The longitudinal speed of sound, Debye temperature and density of states near the Fermi level below are computed values. We got them with LDA in GPAW, for 6 crystals of space group I4/mmm.

\begin{tabular}{lrrr}
\hline
crystal & longitudinal speed of sound (km/s) & elastic Debye temperature (K) & DOS within 0.2 eV of the Fermi level (states/eV per atom) \\
\hline
Sr2Hg & 2.772 & 162.49 & 0.744 \\
Sn & 3.172 & 152.13 & 0.533 \\
W2Mo & 5.549 & 398.17 & 0.512 \\
BaPd2P2 & 4.937 & 335.78 & 0.391 \\
NbW2 & 5.304 & 370.70 & 0.388 \\
CuAgSn & 3.746 & 202.30 & 0.310 \\
\hline
\end{tabular}

Put the Debye temperature next to the longitudinal speed of sound. Mostly, when one goes up, so does the other. Here's an exception. The Debye temperature of Sr2Hg, 162.49 K, is higher than the 152.13 K of Sn. Even so, the longitudinal speed of sound of Sr2Hg is lower: 2.772 km/s, where Sn has 3.172 km/s.